**Ionisation energy, band gap, electron affinity and surface energy for a set of films with (100) faces that contain oxygen**

We calculated the ionisation energy, band gap, electron affinity and surface energy of 7 films with (100) faces that contain oxygen with LDA, using SIESTA. The results are collected in the table.

```
crystal	crystal structure	film	ionisation energy (eV)	band gap (eV)	electron affinity (eV)	surface energy (J/m²)
GeO2(100)	rutile	4.5 Å	8.7	2.34	6.3	1.31
TiO2(100)	rutile	11.5 Å	7.8	2.04	5.7	1.20
CaMnO3(100)	Pnma	5.3 Å	5.0	0.53	4.5	1.43
Sr2TiSnO6(100)	I4/m	11.1 Å	6.3	2.66	3.7	1.44
CuBiSeO(100)	P4/nmm	3.9 Å	4.1	0.47	3.6	0.76
ZrO2(100)	P4_2/nmc	8.9 Å	5.2	3.09	2.2	1.85
HfO2(100)	P4_2/nmc	8.8 Å	5.3	3.34	2.0	1.95
```

As a rule, the band gap is larger where the surface energy is higher, though the rule is not strict. The tendency does not hold for CaMnO3(100) and GeO2(100). With 1.43 J/m² against 1.31 J/m², CaMnO3(100) has the higher surface energy, but with 0.53 eV against 2.34 eV, its band gap is smaller.